# Results for point defects in crystals that contain silicon: maximum atomic spin moment and maximum gap near the Fermi level

The values in this table were calculated, not taken from elsewhere: maximum atomic spin moment and maximum gap near the Fermi level for 9 point defects in crystals that contain silicon, from PBE+D3(BJ) runs in GPAW. The crystal structures had been relaxed with PBE before these calculations.

```
crystal   crystal structure                                                                               defect  max. spin moment of an atom (μB)  max. gap near the Fermi level (eV)
SiCO4                C222_1                                                                              12.5% N                              0.29                               4.780
Si5GeN8                 I-4                                                            B-doped, cell of 28 atoms                              0.04                               3.495
MgSiN2               Pna2_1                                                         Mg vacancy, cell of 31 atoms                              0.15                               3.463
Si2SnO6                  C2                                                           Ga-doped, cell of 36 atoms                              0.10                               3.207
SiGeO4                 Pnc2                                                           Ga-doped, cell of 24 atoms                              0.09                               2.936
Si3N4                  P31c                                            N vacancy (site 2 of 4), cell of 27 atoms                              0.11                               2.398
Si2GeN4                  Pm                                                            C-doped, cell of 28 atoms                              0.23                               2.320
Si3Ge3N8                 C2                                            N vacancy (site 2 of 4), cell of 27 atoms                              0.15                               0.796
SiC                  P6_3mc  C vacancy (site 1 of 2), −1.5% biaxial strain in the (0001) plane, cell of 31 atoms                              0.00                               0.738
```

The smallest maximum gap near the Fermi level belonged to the C vacancy in SiC (0.738 eV) and the largest maximum gap near the Fermi level to SiCO4 with 12.5% N (4.780 eV). I could not see any clear link between the maximum gap near the Fermi level and the maximum atomic spin moment in these results.